**Formation energy and volume per atom for a set of crystals of space group P3m1 that contain cobalt**

The table below lists the formation energy and volume per atom of 20 crystals of space group P3m1 that contain cobalt, calculated with SevenNet-l3i5 in SevenNet.

| crystal | formation energy (eV/atom) | volume per atom (Å³) |
|---|---|---|
| Co3Ni2Pd5 | 0.07 | 13.398 |
| Al3CoCu | -0.44 | 14.202 |
| Co2RhRu | 0.10 | 12.747 |
| AlCo2Ag2Bi | 0.03 | 17.929 |
| CoPd | 0.05 | 13.462 |
| CoPt2W2Si4 | -0.14 | 15.870 |
| Fe3Co10Pt | 0.08 | 11.144 |
| CoCuAgIr | 0.18 | 13.962 |
| TiTa2AlCo8 | -0.31 | 12.359 |
| Fe3Co10Pd | 0.08 | 10.791 |
| Fe3Co10Ni | 0.03 | 10.373 |
| InCoAu2 | 0.26 | 17.196 |
| CoNiPt | 0.05 | 13.041 |
| CoHgAsBr | -0.04 | 23.706 |
| CoNiSbAs | -0.23 | 15.890 |
| InCoAu2Sb | 0.18 | 21.152 |
| In2CoSn | 0.15 | 21.765 |
| Al7Co4Rh3 | -0.20 | 13.889 |
| AlCo2Ag2As | -0.05 | 15.558 |
| TiAlCo8Mo2 | -0.20 | 12.109 |

In terms of formation energy, InCoAu2 comes out on top with 0.26 eV/atom, and Al3CoCu at the bottom with -0.44 eV/atom. No clear relation between formation energy and volume per atom is seen in this table.